# Crystals that contain molybdenum: Poisson's ratio and mean nearest-neighbour distance

Each row of the table is one of 11 crystals that contain molybdenum. The columns give the Poisson's ratio and mean nearest-neighbour distance. All entries were obtained with SevenNet-0 in SevenNet.

| crystal | Poisson's ratio | mean nearest-neighbour distance (Å) |
|---|---|---|
| WMoN2 (Cc) | 0.33 | 2.144 |
| TaMoC2 (P-3m1) | 0.33 | 2.243 |
| Hf3Mo3C2N4 (P-3m1) | 0.34 | 2.248 |
| HfTiMo2Si8 (P2) | 0.36 | 2.565 |
| TaWMoN3 (R3) | 0.37 | 2.198 |
| TiTaCo9Mo (P4mm) | 0.37 | 2.531 |
| TiCo2MoSi2 (Pmn2_1) | 0.39 | 2.379 |
| ZrHfW3Mo (R3m) | 0.40 | 2.850 |
| TaW2Mo (P4/mmm) | 0.42 | 2.777 |
| NbMo2 (I4/mmm) | 0.43 | 2.750 |
| TaCo3Ru3Mo (P-4m2) | 0.43 | 2.642 |

In most pairs of crystals, the one with the higher Poisson's ratio also has the larger mean nearest-neighbour distance. TaCo3Ru3Mo and ZrHfW3Mo go against this tendency. TaCo3Ru3Mo has the higher Poisson's ratio, 0.43 against 0.40. Yet its mean nearest-neighbour distance is smaller, 2.642 Å against 2.850 Å. The 3 crystals that contain nitrogen have a mean Poisson's ratio of 0.35. The others have a mean of 0.39.

Calculations of this kind leave open whether each crystal can be made. Some of the crystals exist only on paper.